For this numerical experiment the defect formation energy and density of states near the Fermi level of 11 point defects in crystals that contain molybdenum were calculated with r2SCAN, using GPAW 26.7.0, and the results are collected in the following table.

| crystal | crystal structure | defect | defect formation energy (eV) | DOS within 0.4 eV of the Fermi level (states/eV per atom) |
|---|---|---|---|---|
| Nb2W2Mo | I4/mmm | W-on-Mo antisite, cell of 25 atoms | 0.2 | 0.511 |
| W2MoN3 | P-6m2 | N vacancy (next to 6 W), cell of 23 atoms | 0.4 | 0.485 |
| Ta2WMoP4 | Cm | Mo-on-Ta antisite (site 1 of 2), cell of 24 atoms | 0.7 | 0.429 |
| TiMoN2 | P3m1 | Mo vacancy (site 2 of 2), cell of 31 atoms | 0.9 | 0.496 |
| WMo3N4 | P-6m2 | N vacancy (next to 6 Mo), cell of 31 atoms | 1.6 | 0.395 |
| W2MoSi3Ge3 | Cm | Ge vacancy (next to 2 Ge, 2 Mo, 3 Si and 3 W), cell of 26 atoms | 1.8 | 0.328 |
| W2MoSi6 | C2/m | Si vacancy (next to 3 Mo, 5 Si and 2 W), cell of 26 atoms | 2.8 | 0.338 |
| TaMoCN | P3m1 | N interstitial, cell of 33 atoms | 3.8 | 0.303 |
| ReMoTe2S2 | Imm2 | Te interstitial, cell of 25 atoms | 3.9 | 0.316 |
| TaWMo2C4 | P3m1 | Ta vacancy, cell of 31 atoms | 4.2 | 0.223 |
| NbMoC2 | Pmm2 | Mo vacancy, cell of 31 atoms | 4.8 | 0.469 |

- At the upper end of the density of states near the Fermi level values stands the W-on-Mo antisite in Nb2W2Mo with 0.511 states/eV per atom, and at the lower end stands the Ta vacancy in TaWMo2C4 with 0.223 states/eV per atom.
- As a rule, though not without exceptions, the crystals with a higher defect formation energy are those with a lower density of states near the Fermi level.
- An exception to the trend appears when the Mo vacancy in NbMoC2 is compared with the Ge vacancy in W2MoSi3Ge3. The defect formation energy of the Mo vacancy in NbMoC2, 4.8 eV, is higher than that of the Ge vacancy in W2MoSi3Ge3, 1.8 eV, and still its density of states near the Fermi level is higher, 0.469 states/eV per atom against 0.328 states/eV per atom.
- The 3 crystals that contain tantalum have a mean density of states near the Fermi level of 0.318 states/eV per atom, while the remaining crystals average 0.417 states/eV per atom.

Each defect is taken as neutral, and its energy is counted for atoms exchanged with the pure elements.